## Films that contain sodium: electron affinity, minimum direct gap and mean nearest-neighbour distance

Table 1 lists the electron affinity, minimum direct gap and mean nearest-neighbour distance of 7 films that contain sodium, calculated at the PBEsol level with VASP.

<table>
<tr><th>crystal</th><th>crystal structure</th><th>film</th><th>electron affinity (eV)</th><th>minimum direct gap (eV)</th><th>mean nearest-neighbour distance (Å)</th></tr>
<tr><td>NaLiSb2Se4(010)</td><td>Cm</td><td>8.6 Å</td><td>4.547</td><td>0.380</td><td>2.609</td></tr>
<tr><td>Na4HgP2(11-20)</td><td>R-3m</td><td>9.9 Å</td><td>2.736</td><td>0.850</td><td>2.631</td></tr>
<tr><td>Na3SbS4(001)</td><td>I-43m</td><td>14.2 Å</td><td>4.146</td><td>2.001</td><td>2.557</td></tr>
<tr><td>NaTaO3(001)</td><td>Pnma</td><td>8.2 Å</td><td>3.897</td><td>2.312</td><td>1.999</td></tr>
<tr><td>Na3PS4(001)</td><td>I-43m</td><td>13.8 Å</td><td>3.338</td><td>2.397</td><td>2.341</td></tr>
<tr><td>NaI(110)</td><td>rock salt</td><td>4.5 Å</td><td>2.325</td><td>3.494</td><td>3.019</td></tr>
<tr><td>NaBr(001)</td><td>rock salt</td><td>11.9 Å</td><td>2.173</td><td>4.221</td><td>2.933</td></tr>
</table>

- NaLiSb2Se4(010) shows the largest electron affinity in the set, 4.547 eV, and NaBr(001) the smallest, 2.173 eV.
- Across the table, electron affinity and minimum direct gap broadly move in opposite directions.
- One departure from this trend involves NaTaO3(001) and Na4HgP2(11-20): although the electron affinity of NaTaO3(001) is larger (3.897 eV versus 2.736 eV), its minimum direct gap, 2.312 eV, is larger than that of Na4HgP2(11-20), 0.850 eV.